## Crystals of three elements: calculated density of states near the Fermi level, Young's modulus and mean nearest-neighbour distance

This table summarises the density of states near the Fermi level, Young's modulus and mean nearest-neighbour distance of 20 crystals of three elements. Each value comes from an LDA calculation run in CP2K 2026.2.

| crystal | structure | DOS within 0.2 eV of the Fermi level (states/eV per atom) | Young's modulus (GPa) | mean nearest-neighbour distance (Å) |
|---|---|---|---|---|
| Ti2CO | R-3m | 0.397 | 403.47 | 2.0912 |
| ZnCo3C | Pm-3m | 0.812 | 334.02 | 1.9802 |
| Ti3CdC | Pm-3m | 0.678 | 274.90 | 2.2504 |
| AlInO3 | cubic perovskite | 0.256 | 253.23 | 1.9710 |
| Sc3BBi | Pm-3m | 0.491 | 167.63 | 2.4761 |
| NiCu2Hg | P4/mmm | 0.295 | 164.15 | 2.6029 |
| GeSn2C | P-4m2 | 0.093 | 125.52 | 2.3179 |
| GaBSb2 | P3m1 | 0.086 | 115.98 | 2.3606 |
| ZnNiSn2 | P-3m1 | 0.370 | 110.30 | 2.5232 |
| Cd2SeS | P4/mmm | 0.248 | 96.84 | 2.7452 |
| ZnGeSe2 | R-3m | 0.186 | 92.15 | 2.6624 |
| CdSnAs2 | R-3m | 0.533 | 83.62 | 2.7929 |
| ZnPbSe2 | R-3m | 0.077 | 73.29 | 2.7394 |
| MoSnSe4 | P2/m | 0.525 | 70.27 | 2.5487 |
| Ca2CdSb | Amm2 | 0.287 | 68.98 | 3.0522 |
| GaIn2Sb3 | P3m1 | 0.038 | 63.90 | 2.7109 |
| Ca2InSb | Amm2 | 0.671 | 61.85 | 3.0522 |
| Sc2Te2Se | R-3m | 0.143 | 61.23 | 2.7833 |
| Hg3NF3 | Pm-3m | 0.112 | 54.60 | 2.3697 |
| InTlTe3 | R3m | 0.481 | 30.66 | 2.9774 |

Crystals with a higher Young's modulus generally have a smaller mean nearest-neighbour distance, although the trend is not without exceptions. For Cd2SeS and Hg3NF3 the pattern is reversed: Cd2SeS has the higher Young's modulus (96.84 GPa vs 54.60 GPa) but the larger mean nearest-neighbour distance (2.7452 Å vs 2.3697 Å). Another such case is CdSnAs2. Its Young's modulus is higher than that of GaIn2Sb3 (83.62 GPa and 63.90 GPa respectively), yet its mean nearest-neighbour distance is larger (2.7929 Å as opposed to 2.7109 Å). At 403.47 GPa, the Young's modulus of Ti2CO is the highest in the set. At the other end, InTlTe3 has a Young's modulus of 30.66 GPa. The 4 crystals that contain carbon have a mean Young's modulus of 284.48 GPa, compared with 98.04 GPa for the rest.